# Mean nearest-neighbour distance, density and formation energy of crystals of space group P4/mmm

This page collects calculated mean nearest-neighbour distance, density and formation energy for 10 crystals of space group P4/mmm. The calculations used SevenNet-l3i5+D3(BJ) in SevenNet. Not every crystal here is known to be makeable. Calculations like these cannot settle that. Some exist only on paper.

| crystal | mean nearest-neighbour distance (Å) | density (g/cm³) | formation energy (eV/atom) |
|---|---|---|---|
| BaSr2Hf4PbO12 | 2.23 | 8.350 | -3.247 |
| SrCaPb2O6 | 2.30 | 6.928 | -1.625 |
| Sr2TiSnO6 | 2.13 | 5.671 | -2.769 |
| La2ScAlSe6 | 2.65 | 5.576 | -1.393 |
| BaCaZr2O6 | 2.25 | 5.161 | -3.226 |
| Mg2ZrHfO6 | 2.20 | 5.055 | -2.555 |
| BaCaTi2O6 | 2.11 | 5.034 | -3.174 |
| CsRbBr2 | 3.66 | 4.160 | -1.968 |
| K2CdCl2F2 | 2.55 | 2.787 | -2.173 |
| Na2HF | 2.31 | 2.174 | -1.536 |

A higher formation energy mostly goes with a larger mean nearest-neighbour distance here. The tendency does not hold for SrCaPb2O6 compared with K2CdCl2F2. SrCaPb2O6 has the higher formation energy, -1.625 eV/atom against -2.173 eV/atom. Its mean nearest-neighbour distance of 2.30 Å is still smaller than the 2.55 Å of K2CdCl2F2. The highest formation energy in the table belongs to La2ScAlSe6, at -1.393 eV/atom. The lowest belongs to BaSr2Hf4PbO12, at -3.247 eV/atom. 3 crystals in the table contain barium. Their mean formation energy is -3.216 eV/atom, compared with -2.003 eV/atom for the remaining ones.